## On the effective electron mass and band gap of crystals that contain strontium

In this table you will find 13 crystals that contain strontium. I computed their effective electron mass and band gap with r2SCAN, running GPAW. These values rest on structures that had already been relaxed, using PBEsol rather than the present method. The mean atomic mass in the table is not a result of the calculations. It follows directly from the formula.

| crystal | structure | mean atomic mass (u) | electron mass (mₑ) | band gap (eV) |
|---|---|---|---|---|
| SrMgFeH6 | F-43m | 19 | 0.994 | 2.1 |
| SrMoO4 | I4_1/a | 41 | 2.528 | 4.1 |
| SrF2 | fluorite | 42 | 0.523 | 7.7 |
| Sr2NiTeO6 | C2/m | 46 | 1.324 | 1.6 |
| BaSrZrTiO6 | F-43m | 46 | 0.634 | 2.9 |
| SrClF | P4/nmm | 47 | 0.542 | 6.5 |
| SrLi4Se2Br2 | P4/mmm | 48 | 0.649 | 3.1 |
| Sr2HfTiO6 | P4/m | 50 | 0.721 | 2.9 |
| BaSrZr2O6 | Pmm2 | 50 | 0.590 | 3.9 |
| SrSnO3 | cubic perovskite | 51 | 0.228 | 2.2 |
| SrWO4 | I4_1/a | 56 | 3.167 | 4.8 |
| SrHfO3 | cubic perovskite | 63 | 0.481 | 4.4 |
| CsSr2AsCl2 | P-6m2 | 76 | 0.366 | 0.8 |

In this set, the mean atomic mass and the band gap appear to vary independently of each other. I find the largest band gap for SrF2, at 7.7 eV, and the smallest for CsSr2AsCl2, at 0.8 eV.